Results for sheets that contain selenium: effective electron mass, electron affinity and band gap

Calculated values of effective electron mass, electron affinity and band gap are given for 7 sheets that contain selenium. All calculations were carried out in the unnamed plane-wave code at the r2SCAN+D3(BJ) level.

```
crystal             form  electron mass (mₑ)  electron affinity (eV)  band gap (eV)
Zr2HfSe6        4 layers                 0.4                   5.176            0.7
Sb4Se3S3    single layer                 0.2                   4.907            0.7
ScSiSe3         2 layers                 0.6                   4.874            1.6
In2Se3          2 layers                 0.2                   4.407            1.3
In2SeS          2 layers                 0.2                   4.367            1.6
Nb2SeS3Br4      3 layers                 1.0                   4.240            1.5
Al2Se5      single layer                 0.3                   3.880            1.8
```

In general, a larger band gap goes with a smaller electron affinity in this table, although the relation does not hold for every pair. An exception to this tendency is ScSiSe3: its band gap is larger than that of Nb2SeS3Br4 (1.6 eV against 1.5 eV), yet its electron affinity is larger (4.874 eV against 4.240 eV).